**Calculated minimum direct gap, mean nearest-neighbour distance and electron affinity of films that contain sodium**

We start from a table of 11 films that contain sodium. For each one it gives the minimum direct gap, mean nearest-neighbour distance and electron affinity, as calculated with PBE in VASP.

```
crystal          crystal structure                   film  minimum direct gap (eV)  mean nearest-neighbour distance (Å)  electron affinity (eV)
K4Na2Te3(110)                    –  8 Å, K at the surface                    1.768                                 3.22                    1.77
Na2Te(010)                    Pnma                  7.2 Å                    1.601                                 3.03                    2.94
Na4SnS4(001)               P-42_1c                 14.0 Å                    2.033                                 2.60                    3.85
K2NaCl3(110)                I4/mmm                 12.4 Å                    4.816                                 2.93                    1.43
NaBr(001)                rock salt                  9.1 Å                    4.207                                 2.98                    2.20
Na3PSe4(100)               P-42_1c                 11.1 Å                    1.499                                 2.51                    3.91
NaCuO2(100)                   C2/m                  5.7 Å                    0.882                                 1.98                    5.09
NaBiSe2(001)                 Fd-3m                 12.1 Å                    1.711                                 2.87                    3.44
NaCaLaI6(11-20)               P312                 15.9 Å                    2.525                                 3.11                    3.88
NaBiO2(001)                   C2/c                  4.8 Å                    2.374                                 2.15                    2.38
Na2TeO3(100)                  Pma2                 21.2 Å                    3.151                                 2.06                    1.59
```

Of the crystals in the table, NaCuO2(100) has the largest electron affinity, 5.09 eV, and K2NaCl3(110) the smallest, 1.43 eV. Here the minimum direct gap and the electron affinity tend to move in opposite directions.

A case that runs against it is NaCaLaI6(11-20), whose minimum direct gap of 2.525 eV exceeds the 1.768 eV of K4Na2Te3(110), while its electron affinity of 3.88 eV is larger than the value for K4Na2Te3(110), 1.77 eV. Comparing Na4SnS4(001) with Na2Te(010) gives a further exception. With a minimum direct gap of 2.033 eV, Na4SnS4(001) lies above Na2Te(010) at 1.601 eV, so Na4SnS4(001) has the larger minimum direct gap. Even so, its electron affinity of 3.85 eV is larger than the 2.94 eV found for Na2Te(010). A mean electron affinity of 2.10 eV is found for the 3 crystals that contain tellurium, and one of 3.27 eV for the rest.